**The Debye temperature and lattice parameter b of crystals of space group Pm from calculation**

The Debye temperature and lattice parameter b reported here for 11 crystals of space group Pm are calculated values. I obtained them with PBEsol, as implemented in Quantum ESPRESSO 7.5, and list them in the table.

| crystal | elastic Debye temperature (K) | b (Å) |
|---|---|---|
| B4PN3 | 1500.8 | 2.706 |
| MgBe3O4 | 909.2 | 2.833 |
| Al4PN3 | 745.1 | 3.280 |
| ScAl2GaN4 | 659.0 | 3.220 |
| ScZnAlSnN4 | 497.3 | 3.330 |
| ScAlIn2N4 | 458.1 | 3.380 |
| Mg2ZnCdO4 | 390.9 | 3.323 |
| AlGa2InAsP3 | 372.9 | 3.965 |
| Hf5GeN8 | 308.2 | 3.481 |
| Zn3CdSeS3 | 287.4 | 3.897 |
| Zn4TeSe2S | 268.1 | 4.005 |

In this set, the Debye temperature is highest for B4PN3 and lowest for Zn4TeSe2S, at 1500.8 K and 268.1 K respectively. On the whole, the Debye temperature falls as the lattice parameter b rises: where the lattice parameter b is larger, the Debye temperature is mostly lower. An exception is Al4PN3: its lattice parameter b of 3.280 Å is larger than that of ScAl2GaN4 (3.220 Å), but its Debye temperature is higher, 745.1 K compared with 659.0 K. Of the crystals in the table, 3 contain phosphorus. Their Debye temperature averages 872.9 K, against 472.3 K for all others.

The present results do not establish that every crystal considered here can be synthesized. Some of them are known only from calculations.